### Exercise: densities of states near the Fermi level for crystals of two elements

We look at 10 crystals of two elements. The table gives their densities of states near the Fermi level. The values were calculated in GPAW with LDA. Structure relaxation was done earlier, with PBEsol. The mean atomic mass is not a calculated result. It follows from the formula.

```
crystal  structure  mean atomic mass (u)  DOS within 0.2 eV of the Fermi level (states/eV per atom)
YRh5        P6/mmm                   101                                                       1.25
PtRu5        P-6m2                   117                                                       0.91
PtRu9        P-6m2                   110                                                       0.86
Zr2Si       I4/mcm                    70                                                       0.54
CuBi2       I4/mcm                   161                                                       0.52
AuPb2       I4/mcm                   204                                                       0.38
MgCd3     P6_3/mmc                    90                                                       0.28
Pt2Si        P-62m                   139                                                       0.20
SiC      rock salt                    20                                                       0.15
GeSn         P-6m2                    96                                                       0.06
```

Is the density of states near the Fermi level related to the mean atomic mass here? The table shows no clear link. Of all the crystals, YRh5 has the highest density of states near the Fermi level. It is 1.25 states/eV per atom. At the other end stands GeSn, with 0.06 states/eV per atom.